The table lists the formation energy and elastic constant C33 of 8 crystals that contain carbon, calculated with PET-OMAD-S in UPET.

```json
[
  {"crystal": "WMo2C3 (P-6m2)", "formation energy (eV/atom)": -0.2300, "C33 (GPa)": 783.92},
  {"crystal": "TiTaC2 (R-3m)", "formation energy (eV/atom)": -0.8816, "C33 (GPa)": 432.49},
  {"crystal": "ScNbC2 (R-3m)", "formation energy (eV/atom)": -0.6816, "C33 (GPa)": 389.57},
  {"crystal": "Ta2Al3C4 (P6_3/mmc)", "formation energy (eV/atom)": -0.3229, "C33 (GPa)": 356.04},
  {"crystal": "Ta2Nb2BC (P-3m1)", "formation energy (eV/atom)": -0.4720, "C33 (GPa)": 354.48},
  {"crystal": "Nb3CN (R3m)", "formation energy (eV/atom)": -0.8318, "C33 (GPa)": 345.97},
  {"crystal": "Sc3C2Cl (P-3m1)", "formation energy (eV/atom)": -1.0721, "C33 (GPa)": 170.75},
  {"crystal": "GeSn2C (R3m)", "formation energy (eV/atom)": 0.6237, "C33 (GPa)": 156.71}
]
```

No clear trend links the elastic constant C33 to the formation energy here. WMo2C3 has the highest elastic constant C33 in the set, 783.92 GPa, while GeSn2C has the lowest elastic constant C33, 156.71 GPa.